### Mean nearest-neighbour distance and maximum atomic spin moment for a set of crystals of two elements

Using VASP with r2SCAN, mean nearest-neighbour distance and maximum atomic spin moment were computed for 6 crystals of two elements, and these values make up the table below. Unlike the other columns, the mean atomic mass comes from the chemical formula, not from the calculations.

| crystal | mean nearest-neighbour distance (Å) | mean atomic mass (u) | max. spin moment of an atom (μB) |
|---|---|---|---|
| CrO2 (P4_2/mnm) | 1.89 | 28.00 | 2.266 |
| GdN (zinc blende) | 2.31 | 85.63 | 6.778 |
| CoNi (WC type) | 2.46 | 58.81 | 1.907 |
| CrRh3 (Cu3Au type) | 2.68 | 90.18 | 2.936 |
| DyAs (rock salt) | 2.91 | 118.71 | 4.759 |
| ErZn (CsCl type) | 3.05 | 116.32 | 2.777 |

Next, set mean atomic mass against mean nearest-neighbour distance. On the whole, the crystals with a higher mean atomic mass are those with a larger mean nearest-neighbour distance. Compare GdN with CoNi. With 85.63 u against 58.81 u, GdN has the higher mean atomic mass, and still its mean nearest-neighbour distance is smaller: 2.31 Å against 2.46 Å. Reading down the column, ErZn has the largest mean nearest-neighbour distance, 3.05 Å, and CrO2 the smallest, 1.89 Å.